### Calculated maximum zone-centre phonon frequency without LO shift, minimum optical phonon frequency, band gap and lattice parameter a of crystals of space group P-4m2 that contain arsenic

The following table summarises the maximum zone-centre phonon frequency without LO shift, minimum optical phonon frequency, band gap and lattice parameter a obtained so far for 6 crystals of space group P-4m2 that contain arsenic. Every value comes from a calculation with PBE, run in CP2K.

| crystal | max. phonon at Γ, no LO shift (cm⁻¹) | min. optical phonon at Γ (cm⁻¹) | band gap (eV) | a (Å) |
|---|---|---|---|---|
| B2SbAs | 654.0 | 156.40 | 0.878 | 3.58 |
| Al4AsP3 | 454.9 | 97.59 | 1.494 | 3.94 |
| Al2Ga2Sb3As | 334.6 | -145.68 | 0.360 | 4.33 |
| Sb2AsP | 228.6 | 28.68 | 0.000 | 3.99 |
| GaInAs2 | 224.7 | 56.41 | 0.000 | 4.23 |
| In2SbAs | 184.3 | 46.09 | 0.000 | 4.55 |

The table suggests that a higher maximum zone-centre phonon frequency without LO shift goes, more often than not, with a larger band gap. Against this trend, B2SbAs combines a higher maximum zone-centre phonon frequency without LO shift than Al4AsP3 (654.0 cm⁻¹ versus 454.9 cm⁻¹) with a band gap that is smaller (0.878 eV versus 1.494 eV).

In the phonon table below, a negative frequency stands for an imaginary one, which means the structure is not stable in this form.